**The calculated electron affinity and minimum direct gap of a set of sheets that contain oxygen**

For each of 6 sheets that contain oxygen, the table gives the electron affinity and minimum direct gap, computed with PBEsol using the Quantum ESPRESSO code.

```
crystal	form	electron affinity (eV)	minimum direct gap (eV)
GeSiO3	single layer	1.57	4.647
Na2SnH6O6	single layer	2.00	4.013
CdPb5O6	single layer	2.27	2.343
ZnH2O2	single layer	1.55	2.233
Tl2O	turned 180°, Tl over a deeper Tl	4.07	0.850
NiPtO4	single layer	6.69	0.584
```

For electron affinity, NiPtO4 sits at the upper end of the table with 6.69 eV and ZnH2O2 at the lower end with 1.55 eV. Where the electron affinity is larger, the minimum direct gap is usually smaller. The trend is not without exceptions. The electron affinity of Na2SnH6O6 is larger than that of ZnH2O2, 2.00 eV compared with 1.55 eV, but the minimum direct gap of Na2SnH6O6 is larger: 4.013 eV against 2.233 eV. Although GeSiO3 and ZnH2O2 barely differ in electron affinity (1.57 eV and 1.55 eV), their minimum direct gap is clearly different (4.647 eV and 2.233 eV).